**Computed volume per atom and density of crystals of space group Pmmm**

The following table presents the volume per atom and density of 13 crystals of space group Pmmm, as calculated with PBEsol using Quantum ESPRESSO. Unlike the other quantities, the mean atomic mass is determined by the formula alone and was not calculated.

| crystal | mean atomic mass (u) | volume per atom (Å³) | density (g/cm³) |
|---|---|---|---|
| TiTaNb2 | 104 | 17.196 | 10.0 |
| TiNbGa2 | 70 | 15.539 | 7.5 |
| Ti2NbVPdSi3 | 54 | 14.111 | 6.3 |
| BaMgZrHfO6 | 53 | 13.867 | 6.3 |
| MnNiPdPt | 104 | 13.234 | 13.0 |
| Zr4CN3 | 52 | 12.027 | 7.2 |
| ZrTi2WO8 | 42 | 11.244 | 6.1 |
| Mn3In2Co3N2 | 60 | 11.106 | 9.0 |
| HfSn3O8 | 55 | 10.910 | 8.4 |
| SrSiGePbO6 | 49 | 10.558 | 7.7 |
| SiGeSn2O8 | 39 | 10.502 | 6.1 |
| Ti2NbN3 | 38 | 9.727 | 6.6 |
| Cr3TlB4 | 50 | 9.684 | 8.7 |

A larger volume per atom is, for the most part, accompanied by a higher mean atomic mass. BaMgZrHfO6 and Mn3In2Co3N2 do not follow the tendency. The volume per atom is 13.867 Å³ for BaMgZrHfO6 and 11.106 Å³ for Mn3In2Co3N2, so larger for BaMgZrHfO6, while the mean atomic mass of BaMgZrHfO6 (53 u) is lower than that of Mn3In2Co3N2 (60 u). The largest volume per atom in the table belongs to TiTaNb2, with 17.196 Å³. The smallest volume per atom is that of Cr3TlB4, with 9.684 Å³.

It should be recognized that such calculations cannot determine whether every crystal listed can actually be prepared. Several are known only from theory.